# Single layers that contain sulfur: ionisation energy, mean nearest-neighbour distance and electron affinity

Listed here are 10 single layers that contain sulfur with their ionisation energy, mean nearest-neighbour distance and electron affinity, calculated with r2SCAN in GPAW.

| crystal | ionisation energy (eV) | mean nearest-neighbour distance (Å) | electron affinity (eV) |
|---|---|---|---|
| ZrTiSn2S8 | 6.82 | 2.5013 | 6.309 |
| TiSnS4 | 6.75 | 2.4766 | 6.337 |
| HfPt2SnS8 | 6.59 | 2.4298 | 5.315 |
| PdS2 | 5.73 | 2.1740 | 4.350 |
| CdS | 5.41 | 2.6692 | 4.227 |
| BiSbTe2S | 5.36 | 2.9810 | 4.362 |
| ZrTiSe2S2 | 5.89 | 2.5078 | 5.479 |
| ZrPtSe2S2 | 5.94 | 2.4693 | 5.134 |
| TiSeS | 6.70 | 2.4652 | 5.800 |
| WMoSeS3 | 5.87 | 2.4234 | 4.123 |

There is a tendency for the ionisation energy to increase with the electron affinity. The tendency does not hold for BiSbTe2S and WMoSeS3. Although the electron affinity of BiSbTe2S is larger (4.362 eV against 4.123 eV), its ionisation energy is lower (5.36 eV against 5.87 eV). The highest ionisation energy in the table is that of ZrTiSn2S8, 6.82 eV. The lowest is that of BiSbTe2S, 5.36 eV.